Below, shear modulus, formation energy and Debye temperature for 9 crystals that contain ruthenium. All of it was calculated in the unnamed code at the PBEsol level.

| crystal | shear modulus (GPa) | formation energy (eV/atom) | elastic Debye temperature (K) |
|---|---|---|---|
| ThLaRu6B4 (P6/mmm) | 104.8 | -0.469 | 441.22 |
| RuTeSe (Pmn2_1) | 78.1 | -0.385 | 369.79 |
| Ru2TeSe3 (P2_1) | 94.3 | -0.425 | 415.91 |
| Ti2RuSi2 (P4/mbm) | 107.3 | -0.845 | 582.31 |
| In3Ru2Pb (Pmna) | 53.5 | 0.089 | 279.90 |
| Ru4Si3Sn (R3) | 96.4 | -0.466 | 451.31 |
| TiRuGe (P-62m) | 83.5 | -0.667 | 430.32 |
| Ta2AlRu3 (P4/mmm) | 89.5 | -0.524 | 357.91 |
| Ga2Ru (P4/mmm) | 72.8 | -0.306 | 391.82 |

In3Ru2Pb has the highest formation energy in the table, 0.089 eV/atom, while Ti2RuSi2 has the lowest, -0.845 eV/atom. Shear modulus and formation energy roughly move against each other: where the shear modulus is higher, the formation energy is mostly lower. The trend fails for Ru4Si3Sn and TiRuGe. Ru4Si3Sn leads in shear modulus, 96.4 GPa to 83.5 GPa, and yet its formation energy of -0.466 eV/atom is higher than the -0.667 eV/atom of TiRuGe.